A table of net spin moments per atom for crystals that contain nickel

I calculated the net spin moments per atom of 6 crystals that contain nickel with PBE, using SIESTA, and the values are collected below. The crystal structures had been relaxed with LDA before these calculations. The mean atomic mass requires no calculation beyond the formula itself.

\begin{tabular}{lrr}
\hline
crystal & net moment per atom (μB) & mean atomic mass (u) \\
\hline
FeNi (CsCl type) & 1.7 & 57 \\
FeCoNiPt (P4mm) & 1.4 & 92 \\
Fe3CoNi8 (P2/m) & 1.2 & 58 \\
MnNiP (Pnma) & 0.7 & 48 \\
ZnCdNi4O8 (F-43m) & 0.3 & 39 \\
CdNi4HgO8 (F-43m) & 0.3 & 48 \\
\hline
\end{tabular}

Broadly, the mean atomic mass rises with the net spin moment per atom across the table, though not in every case. An exception to this tendency: FeNi has a net spin moment per atom of 1.7 μB, above the 1.4 μB of FeCoNiPt, but its mean atomic mass (57 u) is lower than that of FeCoNiPt (92 u).